In this example, VASP and rev-vdW-DF2 were used to calculate the band gaps for 8 crystals that contain iodine, and the results are collected in the table below. The structures used here were relaxed beforehand with a different method, PBEsol. Only the mean atomic mass is not calculated here. It is simply derived from the formula of each crystal.

| crystal | mean atomic mass (u) | band gap (eV) |
|---|---|---|
| CsRbPb2IBr2Cl3 (Pmm2) | 102.58 | 1.658 |
| Cs2AgSbI6 (P4/mmm) | 125.69 | 0.000 |
| Rb2AgSbI6 (P4/mmm) | 116.20 | 0.000 |
| K4PI (R-3m) | 52.38 | 0.000 |
| Cs6I4O (R-3c) | 120.10 | 1.977 |
| Cs2Pb2IBr2Cl3 (Pmm2) | 107.33 | 1.620 |
| Rb2Pb2IBr2Cl3 (Pmm2) | 97.84 | 1.698 |
| CsRbAgSbI6 (P4mm) | 120.94 | 0.000 |

Splitting the table into two groups helps. Those that contain antimony, 3 crystals in all, average 0.000 eV in band gap, compared with 1.391 eV for the rest. A first guess might be that band gap and mean atomic mass go together, but in this table they show no clear relation.